# Calculated density and net spin moment per atom across crystals that contain antimony

For 10 crystals that contain antimony, we calculated density and net spin moment per atom with PBE as implemented in VASP 6.6.1, and the results are collected below.

```
crystal        structure  density (g/cm³)  net moment per atom (μB)
EuCd2SbAs           P3m1             6.83                      1.39
ErNiSb      half-Heusler             8.97                      0.94
CrFeBSb           Pmn2_1             7.25                      0.92
V2GaIn2Sb5          Imm2             5.17                      0.40
CaFeCoSb2          I-4m2             6.40                      0.36
InCoAu2Sb           P3m1            10.65                      0.32
FeSb3               Im-3             7.24                      0.25
MnPtSb             I-4m2            10.11                      0.00
AlNi2SbO6             R3             5.87                      0.00
NiSbO3                R3             6.35                      0.00
```

Sorting the table by net spin moment per atom does not bring the density into any clear order.